This table holds the densities of states near the Fermi level for 6 crystals of space group R3m that contain antimony. None of it is measured: the numbers were computed with r2SCAN+SOC, using the unnamed plane-wave code. The atomic positions and cell shapes used here were obtained earlier with r2SCAN. Unlike the other columns, the mean atomic mass is simply worked out from the formula.

```
crystal,DOS within 0.2 eV of the Fermi level (states/eV per atom),mean atomic mass (u)
AlInSbN,0.2,69.39
AlGa4Sb4N,0.1,80.69
In2Au2SnSb,0.3,144.01
In2CuAu2Sb,0.4,134.81
In2SbN,0.3,91.35
In2Au2PdSb,0.4,141.96
```

For the 3 entries that contain gold, the mean density of states near the Fermi level comes to 0.4 states/eV per atom. For all other entries it is 0.2 states/eV per atom. On the whole, the density of states near the Fermi level goes up as the mean atomic mass goes up. Expect some exceptions. For In2Au2SnSb and In2CuAu2Sb the rule breaks down. The mean atomic mass is 144.01 u for In2Au2SnSb and 134.81 u for In2CuAu2Sb, while the density of states near the Fermi level is 0.3 states/eV per atom for In2Au2SnSb and 0.4 states/eV per atom for In2CuAu2Sb, so the density of states near the Fermi level of In2Au2SnSb is lower.